For each of 8 crystals of two elements, the density, volume per atom and Fermi velocity were calculated with PBEsol in VASP 6.6.1 and entered in the table below.

| crystal | structure | density (g/cm³) | volume per atom (Å³) | mean Fermi velocity (×10⁵ m/s) |
|---|---|---|---|---|
| NbAg | CsCl type | 9.6 | 17.35 | 3.650 |
| PrO2 | fluorite | 7.5 | 12.81 | 0.454 |
| Ce3Sn | Cu3Au type | 8.7 | 25.66 | 1.438 |
| Sc2V | P-6m2 | 4.1 | 19.10 | 2.503 |
| Al3Pt | C2/m | 7.5 | 15.21 | 8.048 |
| LuSe | zinc blende | 7.2 | 29.26 | 5.996 |
| In2Ni | antifluorite | 8.3 | 19.20 | 9.775 |
| Ag2Sn | antifluorite | 8.4 | 21.93 | 11.371 |

Ordering the crystals by density does not bring the Fermi velocity into any recognisable order. No crystal in the table exceeds NbAg in density (9.6 g/cm³), and none falls below Sc2V (4.1 g/cm³).